The values below are calculated with PET-OMAD-S in UPET and cover the elastic constant C12, transverse speed of sound, density and volume per atom of 8 crystals of space group P6_3mc.

```
crystal  C12 (GPa)  transverse speed of sound (km/s)  density (g/cm³)  volume per atom (Å³)
NbAlWC       86.76                             3.364             9.57                 13.70
CdHgS2       53.66                             1.563             6.26                 25.02
CdS          52.94                             1.839             4.85                 24.75
NaSnN        37.62                             2.860             4.97                 17.36
LiLaGe       35.03                             2.366             5.39                 22.42
NaSnP        18.95                             2.165             3.82                 25.00
KSnAs        18.22                             1.914             4.19                 30.77
NaSnAs       16.55                             1.889             4.47                 26.84
```

In most cases, the crystal with the higher transverse speed of sound has the smaller volume per atom. The tendency does not hold for KSnAs and CdHgS2. With a transverse speed of sound of 1.914 km/s, KSnAs exceeds CdHgS2 (1.563 km/s) in this respect, but its volume per atom of 30.77 Å³ is larger than that of CdHgS2, which is 25.02 Å³. The highest transverse speed of sound belongs to NbAlWC, with 3.364 km/s. At the other end, the transverse speed of sound of CdHgS2 is lowest, with 1.563 km/s.